### Debye temperature and shear modulus in crystals that contain gallium, calculated values

This entry gives Debye temperature and shear modulus for 13 crystals that contain gallium. The values come from PBE+D3(BJ) calculations in VASP 6.6.1.

\begin{tabular}{lrr}
\hline
crystal & elastic Debye temperature (K) & shear modulus (GPa) \\
\hline
Cs2GaTlF6 (Fm-3m) & 194.25 & 13.6 \\
Ga4Te2SeS (Pm) & 205.48 & 17.4 \\
Ga4Te2SeS (Cm) & 205.68 & 17.4 \\
Cs2NaGaF6 (Fm-3m) & 264.37 & 19.4 \\
Al3GaSb4 (P-43m) & 274.59 & 29.6 \\
GaSb (zinc blende) & 250.05 & 29.7 \\
GaAlSb2 (P-4m2) & 267.04 & 29.9 \\
AlGa3Sb4 (P-43m) & 260.02 & 30.2 \\
GaAs (wurtzite) & 328.71 & 41.7 \\
GaP (zinc blende) & 433.25 & 52.9 \\
GaBP2 (R3m) & 610.14 & 81.6 \\
GaN (zinc blende) & 608.04 & 104.0 \\
GaN (wurtzite) & 611.93 & 105.4 \\
\hline
\end{tabular}

A higher shear modulus mostly goes with a higher Debye temperature in this table. AlGa3Sb4 goes against this: its shear modulus is higher than that of Al3GaSb4 (30.2 GPa against 29.6 GPa), yet its Debye temperature is lower (260.02 K against 274.59 K). For Debye temperature, the top value is 611.93 K, for GaN (wurtzite). The bottom value is 194.25 K, for Cs2GaTlF6.